**Computed volume per atom, density and formation energy: crystals that contain aluminium**

For 14 crystals that contain aluminium, volume per atom, density and formation energy were calculated with SevenNet-0 in SevenNet 0.13.0 and are tabulated below.

```
crystal      structure  volume per atom (Å³)  density (g/cm³)  formation energy (eV/atom)
LiAl3       Cu3Au type                 16.30              2.2                       -0.11
AlNiCu            P3m1                 12.51              6.6                       -0.21
Al2In3As4P        Imm2                 26.29              4.6                       -0.34
Al2Ni            P-3m1                 13.81              4.5                       -0.35
AlCo4Si          P-6m2                 11.04              7.3                       -0.36
TiAl2Co         I4/mmm                 13.96              4.8                       -0.37
TiTaNbAl9         Fmm2                 15.99              4.9                       -0.38
YAlIn2N4          Cmmm                 12.31              6.8                       -0.54
Ti4AlRu5        P4/mmm                 14.46              8.3                       -0.81
Al5BN6            P3m1                  9.90              3.2                       -1.25
AlGaCu2O4         P2/m                 10.79              5.5                       -1.73
Al2SnPbO6           R3                 11.26              7.0                       -2.09
AlGa3O6             R3                  9.73              5.7                       -2.15
YSc2AlO6           R-3                 12.09              4.1                       -3.33
```

Crystals whose volume per atom is larger tend to have a higher formation energy as well. An exception: TiTaNbAl9 has the larger volume per atom (15.99 Å³ against 12.51 Å³ for AlNiCu) but a lower formation energy (-0.38 eV/atom against -0.21 eV/atom). In a further exception, the volume per atom of Ti4AlRu5 is larger than that of AlCo4Si, 14.46 Å³ against 11.04 Å³, while its formation energy is lower, -0.81 eV/atom against -0.36 eV/atom. Similar volume per atom, different formation energy: YAlIn2N4 has 12.31 Å³ and -0.54 eV/atom, YSc2AlO6 has 12.09 Å³ and -3.33 eV/atom.